Below are calculated values of the effective hole mass and effective electron mass for 10 crystals that contain germanium. The method is PBEsol, and the program is Quantum ESPRESSO. The structures used here come from an earlier relaxation with PBE.

\begin{tabular}{lrrr}
\hline
crystal & structure & hole mass (mₑ) & electron mass (mₑ) \\
\hline
SiGe & wurtzite & 0.2 & 0.126 \\
GeSnO4 & Cmmm & 1.4 & 0.162 \\
GeO2 & rutile & 1.3 & 0.206 \\
MgGeN2 & Pna2\_1 & 0.6 & 0.236 \\
Si4GeC5 & R3m & 0.6 & 0.322 \\
SiGeO4 & Cmmm & 1.3 & 0.322 \\
ZrGeO4 & Cmmm & 1.7 & 0.350 \\
ZrHfGe2O8 & I-4m2 & 2.4 & 0.473 \\
ZrGeO4 & P2\_1/c & 1.9 & 0.492 \\
Zr2SiGeO8 & I-4 & 1.5 & 1.531 \\
\hline
\end{tabular}

At the top of the range in effective electron mass stands Zr2SiGeO8, with 1.531 mₑ. At the bottom stands SiGe, with 0.126 mₑ. The effective electron mass and the effective hole mass tend to rise together. Where the effective electron mass is larger, the effective hole mass is mostly larger too. The tendency fails for Si4GeC5 and GeSnO4. Of the two, Si4GeC5 has the larger effective electron mass, with 0.322 mₑ against 0.162 mₑ. But the effective hole mass of Si4GeC5 is smaller: 0.6 mₑ against 1.4 mₑ.